### Density and width of the top valence band in a set of crystals that contain iodine

The table below lists the density and width of the top valence band of 7 crystals that contain iodine, all of which were calculated with PBE+D3(BJ) in the unnamed plane-wave code.

```
crystal     structure  density (g/cm³)  top valence band width (eV)
AgI         rock salt             7.11                          2.6
PbI2     2H-MoS2 type             6.16                          0.6
PbI2        CdI2 type             6.10                          0.9
CdI2        CdI2 type             5.72                          1.2
LaI3             Cmcm             5.68                          0.9
CrI3        BiI3 type             5.50                          0.7
MgI2        CdI2 type             4.59                          1.3
```

Of all the crystals in the table, AgI has the largest width of the top valence band at 2.6 eV, while PbI2 (2H-MoS2 type) has the smallest width of the top valence band at 0.6 eV. For these crystals, the density and the width of the top valence band vary without any clear connection to each other.